**Calculated density of states near the Fermi level and Fermi velocity of crystals that contain carbon**

For 6 crystals that contain carbon, the table gives the density of states near the Fermi level and Fermi velocity as calculated with rSCAN. The calculations were run in GPAW. The calculations start from structures that were relaxed earlier with PBEsol. The mean atomic mass follows from the formula of each crystal, so it is known before any calculation is run.

```
crystal           DOS within 0.2 eV of the Fermi level (states/eV per atom)  mean atomic mass (u)  mean Fermi velocity (×10⁵ m/s)
Ta2C (CdI2 type)                                                       0.23                124.64                             4.5
HfTaC2 (P4/mmm)                                                        0.25                 95.87                             8.5
TaNbC2 (P4/mmm)                                                        0.31                 74.47                             9.1
TiTaC2 (R-3m)                                                          0.28                 63.21                             7.2
TiNbC2 (R-3m)                                                          0.30                 41.20                             6.6
Si3C (P3m1)                                                            0.22                 24.07                             5.6
```

The highest Fermi velocity in the table belongs to TaNbC2 (9.1 ×10⁵ m/s), and the lowest to Ta2C (4.5 ×10⁵ m/s). In this table, a higher density of states near the Fermi level mostly goes along with a higher Fermi velocity. This does not hold for TiNbC2 and HfTaC2. Although TiNbC2 has the higher density of states near the Fermi level of the two (0.30 states/eV per atom against 0.25 states/eV per atom), its Fermi velocity is lower, at 6.6 ×10⁵ m/s against 8.5 ×10⁵ m/s.